We calculated the band gaps of 13 crystals that contain indium with PBE in Quantum ESPRESSO and list the results below. Before these calculations, the geometries were relaxed with PBEsol. Unlike the other columns, the mean atomic mass comes from the formula, not from the calculations.

```
crystal             band gap (eV)  mean atomic mass (u)
InNi2Cu (Amm2)               0.00                 73.94
In4Au3Sn2 (P-3m1)            0.00                143.07
BaIn2 (P4/nmm)               0.00                122.32
Al2GaInSbAs3 (Pm)            0.00                 73.13
Al2GaInSb2As2 (Pm)           0.17                 78.98
InB2SbN2 (Cm)                0.29                 47.70
LiIn2CuTe4 (I-4)             0.70                101.32
Al3In2N5 (R3m)               0.98                 38.06
Sc3Al2InN6 (C2/m)            1.28                 32.31
Al2InN3 (Cm)                 1.68                 35.13
AlInO3 (Cm)                  1.84                 37.96
MgGaInO4 (R3m)               2.18                 38.98
AlInO3 (P6_3/mmc)            2.38                 37.96
```

Ordered by mean atomic mass, the crystals fall roughly into the reverse order of band gap. LiIn2CuTe4 is an exception: its mean atomic mass is higher than that of Al2GaInSbAs3 (101.32 u against 73.13 u), yet its band gap is larger (0.70 eV against 0.00 eV). MgGaInO4 and Sc3Al2InN6 also break the trend: the mean atomic mass of MgGaInO4 is higher, at 38.98 u compared with 32.31 u, yet its band gap is larger, at 2.18 eV compared with 1.28 eV. With a mean atomic mass of 38.06 u, Al3In2N5 nearly matches AlInO3 (P6_3/mmc) at 37.96 u, yet the band gap differs markedly, 0.98 eV against 2.38 eV.